Crystals of space group P4/mmm that contain nickel: calculated maximum atomic spin moment and density of states near the Fermi level

The table below lists the maximum atomic spin moment and density of states near the Fermi level of 6 crystals of space group P4/mmm that contain nickel, calculated with r2SCAN+rVV10 in VASP. The geometries used here were obtained from an earlier relaxation with PBE. Note on the mean atomic mass: it follows from the composition and is not an output of the calculations.

| crystal | max. spin moment of an atom (μB) | mean atomic mass (u) | DOS within 0.2 eV of the Fermi level (states/eV per atom) |
|---|---|---|---|
| FeNiO2 | 3.782 | 36.6 | 0.62 |
| AlFeNi6 | 3.216 | 54.4 | 0.53 |
| MnNi | 3.835 | 56.8 | 0.48 |
| FeNi | 2.923 | 57.3 | 0.60 |
| Mn2ZnNi | 3.818 | 58.5 | 0.49 |
| AlNi6Ru | 1.772 | 60.0 | 0.69 |

The density of states near the Fermi level and the maximum atomic spin moment broadly move in opposite directions: crystals with a higher density of states near the Fermi level mostly show a smaller maximum atomic spin moment. FeNiO2 and AlFeNi6 go against this tendency. FeNiO2 has the higher density of states near the Fermi level (0.62 states/eV per atom against 0.53 states/eV per atom), yet its maximum atomic spin moment is larger (3.782 μB against 3.216 μB). In terms of maximum atomic spin moment, the extremes are MnNi (3.835 μB) and AlNi6Ru (1.772 μB).